Band gap and surface energy for a set of films with (110) faces that contain potassium

Each row of the table below is one of 9 films with (110) faces that contain potassium. The columns give the band gap and surface energy, which we calculated with PBEsol in Quantum ESPRESSO 7.5.

```
crystal       crystal structure    film  band gap (eV)  surface energy (J/m²)
CsKSiF6(110)              F-43m   9.1 Å            6.6                   0.14
RbK2Cl3(110)             I4/mmm  12.7 Å            4.9                   0.12
KF(110)               rock salt  11.3 Å            4.8                   0.42
KH(110)               rock salt   7.9 Å            2.5                   0.32
CsKS(110)          half-Heusler  13.7 Å            1.8                   0.20
K2PtCl6(110)              Fm-3m  13.7 Å            1.7                   0.11
K(110)                      bcc  14.8 Å            0.0                   0.11
CsK3(110)                P4/mmm  11.3 Å            0.0                   0.10
CsK(110)                 P4/mmm  12.2 Å            0.0                   0.09
```

Next we compared the surface energy with the band gap. Crystals with a higher surface energy mostly had a larger band gap as well, though not in every case. Not all crystals followed this. Compared with CsKSiF6(110), KF(110) had a higher surface energy, 0.42 J/m² against 0.14 J/m², and still a smaller band gap, 4.8 eV against 6.6 eV.